## Table of estimated Vickers hardness and Debye temperature for crystals of three elements

Calculations with MACE-MPA-0 in MACE gave the estimated Vickers hardness and Debye temperature of 10 crystals of three elements, which are listed in the table.

| crystal | estimated Vickers hardness (GPa) | elastic Debye temperature (K) |
|---|---|---|
| SiGeSn2 (Pm) | 3.02 | 219.7 |
| GaAlSb2 (P3m1) | 3.88 | 249.4 |
| In5P3N2 (R3m) | 4.58 | 286.1 |
| SiGe4Sn (P2_1) | 5.26 | 303.0 |
| Si4GeSn (Cm) | 4.17 | 325.2 |
| Si8GeSn3 (P31m) | 4.90 | 338.8 |
| Al4As3P (Pm) | 5.23 | 380.6 |
| Ga2In5N7 (R3m) | 7.99 | 387.1 |
| Al2GaN3 (Cmc2_1) | 16.15 | 752.4 |
| Ge2SiN4 (spinel) | 29.34 | 902.5 |

A higher Debye temperature tended to go with a higher estimated Vickers hardness in this table. An example that did not follow was Si8GeSn3 against SiGe4Sn. The Debye temperature was 338.8 K for Si8GeSn3 and 303.0 K for SiGe4Sn, yet the estimated Vickers hardness of Si8GeSn3 (4.90 GPa) was lower than that of SiGe4Sn (5.26 GPa).